Calculated Fermi velocities of crystals of three elements

For 18 crystals of three elements, we collect here the Fermi velocities as calculated with r2SCAN using Quantum ESPRESSO 7.5. The crystal structures had been relaxed beforehand with PBEsol. Note on the columns: the mean atomic mass is derived from the formula, not from the calculations.

\begin{tabular}{lrrr}
\hline
crystal & structure & mean Fermi velocity (×10⁵ m/s) & mean atomic mass (u) \\
\hline
Cu2NF & P-4m2 & 3.6 & 40 \\
Li2ScTa & Pmm2 & 3.4 & 60 \\
TiMnHg2 & P4/mmm & 5.7 & 126 \\
Hf2VCo & P4/mmm & 3.3 & 117 \\
SrZrSi2 & Amm2 & 4.4 & 59 \\
Li2HfTa & Pmm2 & 4.8 & 93 \\
TaCrN2 & P4/mmm & 6.9 & 65 \\
VSiC2 & P3m1 & 2.1 & 26 \\
NbVN2 & P-3m1 & 2.8 & 43 \\
Co2NiIr & P4/mmm & 3.7 & 92 \\
TaSiC2 & P3m1 & 3.2 & 58 \\
FePdPt2 & Pmmm & 4.9 & 138 \\
ScCrMo2 & P2/m & 3.7 & 72 \\
ZrTiH2 & Pmmm & 3.3 & 35 \\
NiIrSi & half-Heusler & 3.8 & 93 \\
Fe2NiPt & I4/mmm & 5.2 & 91 \\
NbSiC2 & P3m1 & 3.0 & 36 \\
CoNiSi & half-Heusler & 2.3 & 49 \\
\hline
\end{tabular}

At one end of the range sits TaCrN2, with a Fermi velocity of 6.9 ×10⁵ m/s. At the other end is VSiC2, with 2.1 ×10⁵ m/s. The Fermi velocity and the mean atomic mass tend to rise together, with a higher Fermi velocity generally accompanied by a higher mean atomic mass. Still, there are departures from the trend, such as SrZrSi2 and Hf2VCo. Here SrZrSi2 has the higher Fermi velocity, at 4.4 ×10⁵ m/s against 3.3 ×10⁵ m/s, while its mean atomic mass is lower, at 59 u against 117 u.